## Minimum direct gaps for crystals that contain tin

We calculated the minimum direct gaps for 8 crystals that contain tin with HSE06@PBE in GPAW, and the results are listed below. Keep in mind that the structures were first relaxed with PBEsol, and only then were the values calculated with another method. The mean atomic mass in the table is not a result of the calculations. It follows directly from the chemical formula.

| crystal | structure | mean atomic mass (u) | minimum direct gap (eV) |
|---|---|---|---|
| K2SnCl6 | P4/mnc | 45.51 | 4.07 |
| SiSn2PbO8 | I-4m2 | 50.06 | 1.85 |
| K2SiSnCO7 | P2_1/m | 29.08 | 5.21 |
| Si2GeSnO8 | Imm2 | 31.29 | 4.47 |
| Si3SnO8 | Cmmm | 27.58 | 5.39 |
| BaSn2PbO6 | Imm2 | 67.79 | 3.23 |
| Ge4Sn2Te3Se3 | Cm | 95.64 | 0.46 |
| Sn2Se3S | C2 | 84.40 | 2.04 |

- Of all the crystals in the table, Si3SnO8 has the largest minimum direct gap, 5.39 eV, and Ge4Sn2Te3Se3 has the smallest, 0.46 eV.
- Crystals with a higher mean atomic mass mostly have a smaller minimum direct gap.
- The trend is not followed by BaSn2PbO6 and SiSn2PbO8. The mean atomic mass of BaSn2PbO6 is higher (67.79 u, against 50.06 u for SiSn2PbO8), while the minimum direct gap of BaSn2PbO6, at 3.23 eV, is larger than the 1.85 eV of SiSn2PbO8.
- Averaged over the 5 crystals that contain oxygen, the minimum direct gap is 4.03 eV. Over all the others, it is 2.19 eV.